# The surface energy and work function of films that contain lanthanum

For 11 films that contain lanthanum we compute the surface energy and work function with LDA, using CP2K, and collect the results in the table below.

| crystal | crystal structure | film | surface energy (J/m²) | work function (eV) |
|---|---|---|---|---|
| LaC2(110) | I4/mmm | 8.4 Å | 0.76 | 2.875 |
| La2Ni2I(11-20) | P-6m2 | 6.1 Å | 1.14 | 3.330 |
| La3Pb7(010) | Cmmm | 13.0 Å | 0.79 | 3.547 |
| LaAl2Ge2(11-20) | P-3m1 | 6.4 Å | 1.07 | 3.812 |
| LaNi2Si(11-20) | R-3m | 8.0 Å | 1.76 | 3.918 |
| LaNi2Ge2(100) | I4/mmm | 4.2 Å | 1.55 | 3.967 |
| LaNi2P2(100) | I4/mmm | 6.0 Å | 1.68 | 4.016 |
| LaHg2(11-20) | P6/mmm | 12.5 Å | 1.12 | 4.186 |
| LaCo2B2(100) | I4/mmm | 7.1 Å | 2.62 | 4.237 |
| LaGa3Cu(100) | I4mm | 4.2 Å | 1.30 | 4.277 |
| LaB6(110) | Pm-3m | 8.8 Å | 3.18 | 5.304 |

The work function and the surface energy largely move together: where the work function is larger, the surface energy is usually higher too. Compare LaHg2(11-20) with LaNi2Si(11-20). The work function of LaHg2(11-20) is larger (4.186 eV against 3.918 eV), while its surface energy is lower (1.12 J/m² against 1.76 J/m²).